We calculated longitudinal speed of sound, bulk modulus and mean nearest-neighbour distance for 10 crystals that contain gold with PET-OMat-S in UPET, and the results are collected in the table below.

| crystal | structure | longitudinal speed of sound (km/s) | bulk modulus (GPa) | mean nearest-neighbour distance (Å) |
|---|---|---|---|---|
| Au3PS3 | R3c | 2.31 | 30.8 | 2.25 |
| Al3InCu2Au2Te8 | C2 | 3.47 | 46.9 | 2.65 |
| In6Ni2CuAg3Au3 | R3 | 3.24 | 81.4 | 2.71 |
| CoAu | P4/mmm | 3.85 | 152.1 | 2.72 |
| In4NiAuSn4 | C2 | 3.01 | 50.6 | 2.74 |
| Y2Au2GeSn | P3m1 | 3.84 | 82.8 | 2.83 |
| InNiAu2 | Pmmm | 3.43 | 126.4 | 2.88 |
| LuInCuAu | F-43m | 3.24 | 91.4 | 2.92 |
| InAu2Pd | Pmmm | 3.33 | 123.1 | 2.92 |
| Cs3RbAu7Sn2 | R3m | 2.39 | 32.0 | 3.00 |

Of all the crystals listed, CoAu has the highest bulk modulus (152.1 GPa) and Au3PS3 the lowest (30.8 GPa). Sorting by bulk modulus mostly sorts by longitudinal speed of sound as well: crystals with a higher bulk modulus generally show a higher longitudinal speed of sound.

LuInCuAu and Al3InCu2Au2Te8 are a case where it does not hold. LuInCuAu has 91.4 GPa for bulk modulus and Al3InCu2Au2Te8 has 46.9 GPa, yet the longitudinal speed of sound of LuInCuAu is lower, at 3.24 km/s against 3.47 km/s. Crystals that contain tin (3 of them) average 55.1 GPa in bulk modulus, compared with 93.2 GPa for the remainder.